Listed here are 6 crystals that contain calcium and their mean nearest-neighbour distance, density, shear modulus and band gap, each value calculated by VASP with PBEsol. Measured band gaps are usually larger than those from PBEsol.

| crystal | structure | mean nearest-neighbour distance (Å) | density (g/cm³) | shear modulus (GPa) | band gap (eV) |
|---|---|---|---|---|---|
| Ca2FeH6 | Fm-3m | 1.78 | 2.8 | 47.06 | 1.3 |
| CaZn5O6 | R3 | 1.99 | 5.1 | 33.98 | 1.1 |
| Ca2ScBiO6 | R-3 | 2.14 | 5.4 | 66.53 | 2.3 |
| CaTe | zinc blende | 3.04 | 3.2 | 2.96 | 3.0 |
| Ba3CaS4 | Pm-3m | 3.10 | 4.0 | 27.99 | 2.1 |
| CaPb2Sb2 | P-3m1 | 3.19 | 7.0 | 5.34 | 0.0 |

On the whole, mean nearest-neighbour distance runs against shear modulus: the higher the shear modulus, the smaller the mean nearest-neighbour distance, with exceptions. One exception: the shear modulus of Ca2ScBiO6 is higher than that of Ca2FeH6, 66.53 GPa against 47.06 GPa, yet its mean nearest-neighbour distance, 2.14 Å, is larger than 1.78 Å. Of all entries, Ca2ScBiO6 has the highest shear modulus, 66.53 GPa, and CaTe the lowest shear modulus, 2.96 GPa.